Using PET-OMAD-S in UPET 0.3.1, we calculated the heat capacity at 300 K, Grüneisen parameter and mean nearest-neighbour distance of 14 crystals of space group P4/mmm, and the results are listed below.

```
crystal  isobaric heat capacity at 300 K (J/(K·mol of atoms))  Grüneisen parameter at 300 K  mean nearest-neighbour distance (Å)
ZrAl                                                       23                         1.413                               2.9757
Hg2Pt                                                      25                         1.514                               2.7753
Hg2Ir                                                      25                         1.658                               2.7361
PdRh                                                       24                         2.792                               2.7026
YScS2                                                      23                         1.626                               2.6616
Ti2RuMo                                                    23                         1.672                               2.6590
NbWSi4                                                     22                         1.673                               2.6233
TaCo2Rh                                                    23                         1.300                               2.5972
ZnAlRh2                                                    23                         1.965                               2.5708
NiCu                                                       24                         2.254                               2.4587
CoNiSi4                                                    21                         1.703                               2.3014
MgCdO2                                                     22                         2.309                               2.2575
ScZrN2                                                     19                         1.505                               2.2461
ZrTiN2                                                     19                         2.099                               2.1972
```

For mean nearest-neighbour distance, the extremes are ZrAl (2.9757 Å), with the largest value, and ZrTiN2 (2.1972 Å), with the smallest value. There is a general tendency for the mean nearest-neighbour distance to be larger in crystals whose heat capacity at 300 K is higher. Exceptions exist. Take NiCu: its heat capacity at 300 K, 24 J/(K·mol of atoms), is higher than that of ZrAl, 23 J/(K·mol of atoms). Yet its mean nearest-neighbour distance, 2.4587 Å, is smaller than that of ZrAl, 2.9757 Å.